### Effective hole mass and volume per atom of crystals that contain selenium

For 8 crystals that contain selenium, the table gives the effective hole mass and volume per atom as calculated with LDA in CP2K.

| crystal | structure | hole mass (mₑ) | volume per atom (Å³) |
|---|---|---|---|
| Mo2TeSeS2 | R3m | 0.82 | 19.294 |
| Sc4SbAs3Te4Se8 | R3m | 0.15 | 24.094 |
| Sc2Ge2Se5 | P-3m1 | 0.66 | 22.168 |
| Al2SeS | P2_1/m | 0.45 | 22.452 |
| MgMnSeS | Pmm2 | 0.39 | 23.006 |
| MgZnSe2 | P3m1 | 0.31 | 23.790 |
| Ga6In2TeSe7 | P3m1 | 0.13 | 25.524 |
| MgCdTeSe | Pmm2 | 0.27 | 29.890 |

The volume per atom tends to fall as the effective hole mass rises. An exception: MgCdTeSe, with a larger effective hole mass than Sc4SbAs3Te4Se8 (0.27 mₑ against 0.15 mₑ), has a volume per atom of 29.890 Å³, which is larger than the 24.094 Å³ of Sc4SbAs3Te4Se8. Highest value of volume per atom: MgCdTeSe, 29.890 Å³. Lowest value: Mo2TeSeS2, 19.294 Å³. The calculations leave open whether each of these crystals can be made. Some have so far only been described on paper.